For 8 films with (111) faces, we calculated band gap, electron affinity and ionisation energy with PBE in VASP. The results are in the table.

| crystal | crystal structure | film | band gap (eV) | electron affinity (eV) | ionisation energy (eV) |
|---|---|---|---|---|---|
| Rb2SnBr6(111) | Fm-3m | 12.7 Å | 1.52 | 4.9 | 6.39 |
| CeO2(111) | fluorite | 6.3 Å | 1.77 | 4.5 | 6.24 |
| MgTe2(111) | Pa-3 | 12.3 Å | 0.73 | 4.8 | 5.58 |
| Ag2O(111) | Pn-3m | 8.3 Å | 0.52 | 4.6 | 5.15 |
| Si(111) | diamond | 9.5 Å, H-capped | 1.14 | 3.7 | 4.84 |
| Cu2O(111) | Pn-3m | 12.4 Å | 0.45 | 4.3 | 4.76 |
| C(111) | diamond | 18.6 Å, H-capped | 2.62 | 0.8 | 3.44 |
| K2S(111) | antifluorite | 4.3 Å | 1.84 | 1.3 | 3.12 |

A larger electron affinity tends to go with a higher ionisation energy. Compare MgTe2(111) and CeO2(111). MgTe2(111) has a larger electron affinity (4.8 eV, against 4.5 eV for CeO2(111)), but a lower ionisation energy (5.58 eV, against 6.24 eV).